## Calculated maximum shift of a host atom and outward shift of the neighbours of vanadium vacancies in crystals that contain oxygen

The table lists 8 vanadium vacancies in crystals that contain oxygen with their maximum shift of a host atom and outward shift of the neighbours. All values were calculated with PET-OMat-S in UPET.

```
crystal   crystal structure                                     defect  max. shift of a host atom (Å)  mean outward shift of neighbours (Å)
TiV3O8                 Cmmm  V vacancy (site 2 of 2), cell of 23 atoms                           0.36                                 0.148
YVO4               I4_1/amd                V vacancy, cell of 35 atoms                           1.80                                −0.461
ZrV2H2O6                  –         V vacancy, sheet, cell of 32 atoms                           1.84                                −0.746
Mg2VBiO6               Pnma                V vacancy, cell of 39 atoms                           1.35                                −0.171
VClO                      –         V vacancy, sheet, cell of 23 atoms                           0.29                                 0.223
TaVO5                  Pnma                V vacancy, cell of 27 atoms                           1.80                                −0.127
Li3VO4               Pmn2_1                V vacancy, cell of 31 atoms                           1.66                                −0.437
VSnO4                  Cmmm                V vacancy, cell of 23 atoms                           0.28                                 0.162
```

The outward shift of the neighbours ranges from −0.746 Å for the V vacancy in ZrV2H2O6 to 0.223 Å for the V vacancy in VClO. The outward shift of the neighbours and the maximum shift of a host atom tend to move in opposite ways. A larger outward shift of the neighbours usually comes with a smaller maximum shift of a host atom. Compare the V vacancy in TaVO5 and the V vacancy in Li3VO4: outward shift of the neighbours −0.127 Å and −0.437 Å, maximum shift of a host atom 1.80 Å and 1.66 Å. Here the crystal with the larger outward shift of the neighbours has the larger maximum shift of a host atom, against the trend.